### A table of density of states near the Fermi level and work function for films with (11-20) faces that contain nitrogen

Here we have calculated the density of states near the Fermi level and work function for 11 films with (11-20) faces that contain nitrogen, using PBEsol as the method and SIESTA as the program, and collected the results in a table. Before these calculations, the crystal structures had already been relaxed with a different method, PBE.

```
crystal           crystal structure    film  DOS within 0.2 eV of the Fermi level (states/eV per atom)  work function (eV)
HfTaNb2N4(11-20)               P3m1   6.0 Å                                                       0.61                 3.6
MgRuN2(11-20)                   R3m   6.5 Å                                                       0.50                 3.8
TaWN2(11-20)                   P3m1   6.1 Å                                                       0.36                 3.8
HfWN2(11-20)                  P-6m2   8.9 Å                                                       0.52                 3.8
Nb2CN(11-20)                   R-3m   9.5 Å                                                       0.48                 3.5
NbMoN2(11-20)              P6_3/mmc   7.2 Å                                                       0.61                 3.7
MoN(11-20)                  WC type   5.7 Å                                                       0.49                 4.3
Ni3N(11-20)                  P6_322  11.5 Å                                                       0.77                 4.3
TaNbN2(11-20)                 P-6m2   6.0 Å                                                       0.59                 3.7
TaVN2(11-20)                  P-6m2   7.2 Å                                                       0.68                 4.0
HfTiN2(11-20)                 P-6m2   6.1 Å                                                       0.65                 3.2
```

The work function and the density of states near the Fermi level do not seem to follow each other in any clear way for the crystals listed. Of all the crystals listed, Ni3N(11-20) has the highest density of states near the Fermi level (0.77 states/eV per atom) and TaWN2(11-20) the lowest (0.36 states/eV per atom).